**Silicon vacancies: computed outward shift of the neighbours, maximum shift of a host atom and gap between filled and empty levels**

The table summarizes the outward shift of the neighbours, maximum shift of a host atom and gap between filled and empty levels computed for 6 silicon vacancies, using the PBEsol method as implemented in VASP.

| crystal | crystal structure | defect | mean outward shift of neighbours (Å) | max. shift of a host atom (Å) | gap between filled and empty levels (eV) |
|---|---|---|---|---|---|
| Si7Ge | P3m1 | Si vacancy (site 3 of 7), cell of 31 atoms | 0.4 | 0.670 | 0.444 |
| SiC | P6_3mc | Si vacancy (site 2 of 2), cell of 31 atoms | 0.3 | 0.328 | 0.389 |
| SiO2 | P3_121 | Si vacancy, cell of 26 atoms | -0.2 | 0.535 | 0.204 |
| Si | P6_3/mmc | Si vacancy, cell of 35 atoms | -0.2 | 0.322 | 0.000 |
| Si5Ge | I-4m2 | Si vacancy (site 3 of 3), cell of 29 atoms | -0.3 | 0.429 | 0.000 |
| Si9Ge | R3m | Si vacancy (site 9 of 9), cell of 29 atoms | -0.3 | 0.351 | 0.000 |

In most cases, the outward shift of the neighbours is larger where the gap between filled and empty levels is larger.